**Data on crystals of space group R-3m: minimum direct gaps**

The table below lists the minimum direct gaps of 7 crystals of space group R-3m, calculated with HSE06@PBE in GPAW 26.7.0. Structural relaxation preceded the calculations and was done with PBEsol. The column of mean atomic mass derives from the chemical formula rather than from the calculations.

```
crystal     mean atomic mass (u)  minimum direct gap (eV)
MgCN2                      16.08                      5.9
LiAlO2                     16.48                      8.4
MgSiN2                     20.10                      6.7
MgGeN2                     31.24                      4.1
Zn2Al3InO8                 32.47                      4.7
MgSnN2                     42.76                      3.3
CaSnN2                     46.70                      2.0
```

For minimum direct gap, the extremes are LiAlO2 with 8.4 eV and CaSnN2 with 2.0 eV. Where the mean atomic mass is higher, the minimum direct gap is in most cases smaller. One case against the tendency: LiAlO2, with a higher mean atomic mass than MgCN2 (16.48 u against 16.08 u), has a minimum direct gap of 8.4 eV, which is larger than the 5.9 eV of MgCN2.